# Computed longitudinal speed of sound, transverse speed of sound, bulk modulus and Young's modulus for crystals that contain tellurium

For 7 crystals that contain tellurium, the longitudinal speed of sound, transverse speed of sound, bulk modulus and Young's modulus were calculated with MACE-MPA-0 using MACE 0.3.16, and the results are given in the following table.

| crystal | structure | longitudinal speed of sound (km/s) | transverse speed of sound (km/s) | bulk modulus (GPa) | Young's modulus (GPa) |
|---|---|---|---|---|---|
| SnPb2Te4 | Ama2 | 1.787 | 0.81 | 15 | 11.7 |
| Sn2BiSb3Te8 | Pm | 2.627 | 1.16 | 34 | 24.9 |
| LaTlTe2 | R-3m | 2.792 | 1.55 | 29 | 39.3 |
| Zn2Cd2HgTe5 | Cm | 3.147 | 1.61 | 38 | 40.0 |
| Cd2TeSe | R3m | 3.162 | 1.55 | 36 | 34.7 |
| Zn2TeSe | R-3m | 3.833 | 2.07 | 59 | 72.2 |
| Sc2TeO6 | R-3 | 4.971 | 3.16 | 44 | 88.4 |

Of the crystals in the table, Sc2TeO6 had the highest Young's modulus, at 88.4 GPa, and SnPb2Te4 the lowest, at 11.7 GPa. The Young's modulus and the transverse speed of sound generally rose together: a higher Young's modulus mostly went with a higher transverse speed of sound.